For 10 crystals of two elements I calculated the formation energy and net spin moment per atom with OFR2, using VASP 6.6.1. The results are in the table.

```
crystal   structure  formation energy (eV/atom)  net moment per atom (μB)
MnFe      CsCl type                        0.08                     1.541
Fe3Sn    Cu3Au type                        0.08                     1.768
VAu3     Cu3Au type                        0.06                     0.858
MnFe3         Fm-3m                        0.06                     1.828
V3Cu          Pm-3n                        0.04                     0.283
Co7Pt         Fm-3m                        0.01                     1.509
CoPt7         Fm-3m                       -0.04                     0.450
FeCo      CsCl type                       -0.10                     2.276
VPt       CsCl type                       -0.27                     1.128
Mn2N          P-31m                       -0.44                     1.445
```

There is no clear tendency linking net spin moment per atom and formation energy among these entries.